## Calculated mean nearest-neighbour distance and formation energy for crystals that contain phosphorus

For this table I ran GPAW 26.7.0 with PBEsol on 9 crystals that contain phosphorus and took their mean nearest-neighbour distance and formation energy from the output. The mean atomic mass I list is simply worked out from the formula of each crystal.

| crystal | structure | mean nearest-neighbour distance (Å) | mean atomic mass (u) | formation energy (eV/atom) |
|---|---|---|---|---|
| In4SbAsP2 | I-42m | 2.6046 | 89.7 | −0.157 |
| In4As3P | I-42m | 2.5833 | 89.4 | −0.207 |
| Nb2Cd3SbP3 | R3m | 2.4876 | 82.0 | 0.031 |
| TaNb2P3 | Amm2 | 2.5222 | 76.6 | −1.077 |
| SnP | P-3m1 | 2.4191 | 74.8 | −0.015 |
| ZnGeSbP | I2_12_12_1 | 2.4363 | 72.7 | −0.037 |
| AlIn3P4 | I2_12_12_1 | 2.4580 | 61.9 | −0.307 |
| CdP2 | P4_32_12 | 2.2904 | 58.1 | −0.124 |
| Li4Zn4AsP3 | P-43m | 2.4754 | 38.1 | −0.529 |

I get the largest mean nearest-neighbour distance for In4SbAsP2 (2.6046 Å) and the smallest mean nearest-neighbour distance for CdP2 (2.2904 Å). There is a loose tendency for crystals with a larger mean nearest-neighbour distance to have a higher mean atomic mass too. One case that goes against this is Li4Zn4AsP3 and SnP: Li4Zn4AsP3 has the larger mean nearest-neighbour distance of the two (2.4754 Å against 2.4191 Å), yet its mean atomic mass of 38.1 u is lower than the 74.8 u of SnP. Whether all these crystals can be made is not something these calculations reveal, and some of them exist only on paper.